The table lists mean nearest-neighbour distance and surface energy for 11 films that contain sulfur, all calculated with PET-OMat-S in UPET.

```
crystal          crystal structure    film  mean nearest-neighbour distance (Å)  surface energy (J/m²)
ZrS(11-20)                 WC type   3.5 Å                                 2.58                    1.2
PbS(11-20)                  P6_3mc   6.2 Å                                 2.63                    0.4
Mg2InCuS4(100)               I-42m  11.2 Å                                 2.40                    1.0
CdPbSeS(10-10)              P6_3mc   7.1 Å                                 2.67                    0.1
Sc2S3(010)                    C2/m  10.9 Å                                 2.50                    0.4
Zn3Hg2S5(11-20)                R3m   5.9 Å                                 2.36                    0.3
BaNiS2(100)                 P4/nmm  10.8 Å                                 2.48                    0.6
Pb2SeS(100)                   Pmmn   6.5 Å                                 2.92                    0.5
NiS(001)                 rock salt   4.7 Å                                 2.18                    0.2
LiNiSeS(11-20)                P3m1   5.2 Å                                 2.30                    0.6
ScS(110)                 rock salt  14.6 Å                                 2.57                    0.9
```

Across the table, the surface energy and the mean nearest-neighbour distance vary without a clear connection. With 2.92 Å, Pb2SeS(100) has the largest mean nearest-neighbour distance in the table, while NiS(001) has the smallest, 2.18 Å.